### Band gap, effective electron mass, shear modulus and elastic constant C12 calculated for crystals that contain tellurium

Calculated values of band gap, effective electron mass, shear modulus and elastic constant C12 are given below for 14 crystals that contain tellurium. All were obtained with PBE using VASP.

```json
[
  {"crystal": "NaAgTe (P4/nmm)", "band gap (eV)": 0.4, "electron mass (mₑ)": 0.076, "shear modulus (GPa)": 12, "C12 (GPa)": 8.7},
  {"crystal": "ZnHgSiTe4 (I-4)", "band gap (eV)": 1.0, "electron mass (mₑ)": 0.123, "shear modulus (GPa)": 14, "C12 (GPa)": 12.6},
  {"crystal": "Be2TeS (P-4m2)", "band gap (eV)": 1.6, "electron mass (mₑ)": 0.352, "shear modulus (GPa)": 50, "C12 (GPa)": 20.1},
  {"crystal": "Mg2HgTe2Se (I-4m2)", "band gap (eV)": 0.7, "electron mass (mₑ)": 0.091, "shear modulus (GPa)": 14, "C12 (GPa)": 22.5},
  {"crystal": "Zn5Te2SeS2 (I-4m2)", "band gap (eV)": 0.9, "electron mass (mₑ)": 0.104, "shear modulus (GPa)": 26, "C12 (GPa)": 24.6},
  {"crystal": "ZnCd3Te4 (P3m1)", "band gap (eV)": 0.6, "electron mass (mₑ)": 0.059, "shear modulus (GPa)": 14, "C12 (GPa)": 28.6},
  {"crystal": "Zn3Te2Se (P3m1)", "band gap (eV)": 0.5, "electron mass (mₑ)": 0.078, "shear modulus (GPa)": 24, "C12 (GPa)": 30.9},
  {"crystal": "SrMgTeSe (R3m)", "band gap (eV)": 1.8, "electron mass (mₑ)": 0.168, "shear modulus (GPa)": 21, "C12 (GPa)": 32.2},
  {"crystal": "ZnCd2TeSe2 (P3m1)", "band gap (eV)": 0.5, "electron mass (mₑ)": 0.058, "shear modulus (GPa)": 17, "C12 (GPa)": 32.6},
  {"crystal": "Zn4Te3Se (P3m1)", "band gap (eV)": 0.6, "electron mass (mₑ)": 0.087, "shear modulus (GPa)": 23, "C12 (GPa)": 33.5},
  {"crystal": "Mg6TeSe5 (P3m1)", "band gap (eV)": 1.6, "electron mass (mₑ)": 0.193, "shear modulus (GPa)": 15, "C12 (GPa)": 34.9},
  {"crystal": "Al2CdTe4 (spinel)", "band gap (eV)": 0.6, "electron mass (mₑ)": 0.049, "shear modulus (GPa)": 18, "C12 (GPa)": 40.7},
  {"crystal": "SnPb3Te4 (P4/mmm)", "band gap (eV)": 0.4, "electron mass (mₑ)": 0.130, "shear modulus (GPa)": 25, "C12 (GPa)": 41.9},
  {"crystal": "Sc3CuTe2S3 (P-62m)", "band gap (eV)": 0.9, "electron mass (mₑ)": 1.389, "shear modulus (GPa)": 4, "C12 (GPa)": 47.9}
]
```

Of all entries, the effective electron mass is largest for Sc3CuTe2S3 (1.389 mₑ) and smallest for Al2CdTe4 (0.049 mₑ). The band gap is mostly larger where the effective electron mass is larger. This tendency is not followed by SnPb3Te4 and ZnCd3Te4. Although SnPb3Te4 has the larger effective electron mass (0.130 mₑ against 0.059 mₑ), its band gap is smaller (0.4 eV against 0.6 eV). NaAgTe and Al2CdTe4 also depart from the tendency. Although a larger effective electron mass is found for NaAgTe (0.076 mₑ against 0.049 mₑ), its band gap is smaller, with 0.4 eV against 0.6 eV for Al2CdTe4. Averaged over the 3 crystals that contain sulfur, the effective electron mass is 0.615 mₑ. For the other crystals the average is 0.101 mₑ.